Each row holds one of 10 crystals that contain titanium. The columns give the effective electron mass and band gap, calculated with r2SCAN in VASP. Atomic positions and cells were relaxed beforehand with LDA.

| crystal | electron mass (mₑ) | band gap (eV) |
|---|---|---|
| Mg2TiO4 (P4_122) | 3.40 | 4.067 |
| MgTiSnO5 (Cmc2_1) | 1.45 | 3.607 |
| BaTiV2O8 (I-4m2) | 1.19 | 1.788 |
| Hf4TiSi2SnO16 (P-4m2) | 0.76 | 4.490 |
| Sr2HfTiO6 (P4/m) | 0.68 | 2.987 |
| KLaTi2O6 (P4/mmm) | 0.64 | 2.363 |
| BaSrTi2O6 (P4/mmm) | 0.59 | 2.244 |
| Mg2TiSn3O10 (Cm) | 0.56 | 3.435 |
| Ba2TiPbO6 (Amm2) | 0.44 | 1.148 |
| ZrTiCd2S2O4 (I4mm) | 0.38 | 1.288 |

The largest effective electron mass in the table belongs to Mg2TiO4, at 3.40 mₑ. The smallest belongs to ZrTiCd2S2O4, at 0.38 mₑ. A larger band gap tends to go with a larger effective electron mass. The rule does not hold for every pair. Against the trend, the effective electron mass of Mg2TiSn3O10 is smaller than that of BaTiV2O8, at 0.56 mₑ against 1.19 mₑ. This holds although the band gap of Mg2TiSn3O10 is larger, at 3.435 eV against 1.788 eV. Likewise, Hf4TiSi2SnO16 runs against the tendency when compared with MgTiSnO5. Its band gap of 4.490 eV is larger than the 3.607 eV of MgTiSnO5. Its effective electron mass of 0.76 mₑ is smaller than the 1.45 mₑ of MgTiSnO5.